Crystals that contain carbon, calculated densities of states near the Fermi level

Set: 7 crystals that contain carbon. Quantities: densities of states near the Fermi level. Source: LDA calculations in CP2K 2026.2. Relaxation of the structures preceded these runs and used rVV10. Mean atomic mass is a property of the formula, not an output of the calculations.

```
crystal           mean atomic mass (u)  DOS within 0.2 eV of the Fermi level (states/eV per atom)
Si2C3 (R-3m)                      18.4                                                       0.20
Si4GeC3 (P3m1)                    27.6                                                       0.22
Ge2C3 (R-3m)                      36.3                                                       0.16
Sn2C3 (R-3m)                      54.7                                                       0.24
Si3SnPbC3 (P3m1)                  55.8                                                       0.24
GeSn4C3 (P3m1)                    72.9                                                       0.23
GePb4C3 (P3m1)                   117.2                                                       0.30
```

- The density of states near the Fermi level is highest for GePb4C3 and lowest for Ge2C3. The two values are 0.30 states/eV per atom and 0.16 states/eV per atom.
- A higher density of states near the Fermi level usually goes with a higher mean atomic mass in this table.
- Sn2C3 goes against this. Its density of states near the Fermi level is higher than that of GeSn4C3 (0.24 states/eV per atom against 0.23 states/eV per atom). Yet its mean atomic mass is lower (54.7 u against 72.9 u).
- Only one element is swapped, moving down its group. The density of states near the Fermi level shows no steady trend: Si2C3 0.20 states/eV per atom, Ge2C3 0.16 states/eV per atom, Sn2C3 0.24 states/eV per atom.